For 15 crystals of space group P3m1, we worked out the elastic constant C13 and bulk modulus. The method was PBEsol, and the program was VASP 6.6.1. The table shows the values.

```
crystal	C13 (GPa)	bulk modulus (GPa)
MnFeNi	130.4	279.6
ZnCdO2	97.8	116.3
ZrHf3Al2C2	71.1	142.0
YGaO3	66.3	98.0
ScGaAsP	57.0	65.9
Al2GaP2N	56.9	103.2
MgCdSnS3	55.4	74.2
Al2BSb2As	39.4	62.4
Al3SbAsP	36.6	67.7
Mg6TeS5	36.3	53.0
Mg4TeSeS2	35.5	47.9
AlBSbP	33.9	91.0
CaAlAs	31.4	48.8
ZnCd2Te3	29.2	43.6
Ga5InSb6	23.1	49.6
```

In most cases, a higher elastic constant C13 goes with a higher bulk modulus. There may be exceptions. Al2BSb2As does not fit the trend when compared with AlBSbP. It has the higher elastic constant C13 of the two (39.4 GPa and 33.9 GPa). However, its bulk modulus is lower (62.4 GPa and 91.0 GPa). Of all the crystals, MnFeNi has the highest elastic constant C13 (130.4 GPa). Ga5InSb6 has the lowest elastic constant C13 (23.1 GPa). Of the crystals in the table, 4 contain antimony. On average, their elastic constant C13 is 33.2 GPa. For the remaining ones it is 60.7 GPa.